### Crystals that contain manganese, computed maximum atomic spin moments

Calculated maximum atomic spin moments for 8 crystals that contain manganese follow. Method: PBE, program: FLEUR MaX-R8.1. Geometry came from a prior PBEsol relaxation. The mass column is derived from the formula alone.

| crystal | structure | mean atomic mass (u) | max. spin moment of an atom (μB) |
|---|---|---|---|
| MnCdTe2 | R3m | 105.6 | 4.3 |
| MnZnTe2 | R3m | 93.9 | 4.3 |
| MnCdTe2 | Cm | 105.6 | 4.2 |
| Mn2PdRu | P4/mmm | 79.3 | 3.3 |
| Mn3Zn2O8 | C2/m | 32.6 | 2.6 |
| MnZnO3 | I4/mcm | 33.7 | 2.3 |
| MnFe7B4 | Cmm2 | 40.8 | 1.8 |
| MgMn6Ga6 | P6/mmm | 59.4 | 1.5 |

- Mean maximum atomic spin moment: 4.3 μB for the 3 crystals that contain tellurium, 2.3 μB for the rest.
- Crystals with a higher mean atomic mass mostly have a larger maximum atomic spin moment as well.
- Compare MgMn6Ga6 and Mn3Zn2O8: mean atomic mass is 59.4 u and 32.6 u, maximum atomic spin moment is 1.5 μB and 2.6 μB. So MgMn6Ga6 has the higher mean atomic mass but the smaller maximum atomic spin moment.